## Results: minimum direct gap, Debye temperature and longitudinal speed of sound for crystals of four elements

This table holds the minimum direct gap, Debye temperature and longitudinal speed of sound of 6 crystals of four elements, calculated with PBE in GPAW.

```
crystal     structure  minimum direct gap (eV)  elastic Debye temperature (K)  longitudinal speed of sound (km/s)
K2Sn2SbAs        P3m1                     0.39                            186                               3.170
Zn2HgTe2Se      I-4m2                     0.16                            189                               3.341
ZnHgSeS           R3m                     0.22                            200                               3.519
Na4Ag2SbAs       Amm2                     0.65                            211                               3.312
Ba2TiSnO6       Fm-3m                     2.77                            530                               6.550
Si2GeSnO8        P2/m                     2.15                            787                               8.776
```

On the whole, the Debye temperature is higher where the minimum direct gap is larger. An exception is K2Sn2SbAs: its minimum direct gap is larger than that of Zn2HgTe2Se (0.39 eV against 0.16 eV), yet its Debye temperature is lower (186 K against 189 K).